The values in this table are calculated maximum zone-centre phonon frequency without LO shift, formation energy and mean nearest-neighbour distance for 9 crystals that contain gallium, obtained with PET-MAD-S 1.6+D3(BJ) as implemented in UPET.

| crystal | max. phonon at Γ, no LO shift (cm⁻¹) | formation energy (eV/atom) | mean nearest-neighbour distance (Å) |
|---|---|---|---|
| Ga4TeSe2S (R3m) | 319.6 | -0.6261 | 2.454 |
| YGaSb2 (P3m1) | 194.0 | -0.3678 | 2.745 |
| GaInSe2 (P6_3mc) | 268.8 | -0.6531 | 2.556 |
| YScGaN3 (Imm2) | 599.2 | -1.4406 | 2.184 |
| GaInS2 (Pm) | 351.7 | -0.7899 | 2.367 |
| GaB3N4 (Imm2) | 1594.6 | -0.7427 | 1.502 |
| Al4GaP5 (Imm2) | 458.5 | -0.6777 | 2.357 |
| Al2Ga2InAs5 (Cm) | 365.6 | -0.4815 | 2.457 |
| AlGaInP3 (P3m1) | 440.7 | -0.5030 | 2.382 |

Of all entries, YGaSb2 has the highest formation energy (-0.3678 eV/atom) and YScGaN3 the lowest (-1.4406 eV/atom). Across the table, the mean nearest-neighbour distance tends to be larger in crystals whose formation energy is higher. Compare AlGaInP3 and GaInSe2: the formation energy is -0.5030 eV/atom for AlGaInP3 and -0.6531 eV/atom for GaInSe2, while the mean nearest-neighbour distance is 2.382 Å and 2.556 Å. So the crystal with the higher formation energy here has the smaller mean nearest-neighbour distance.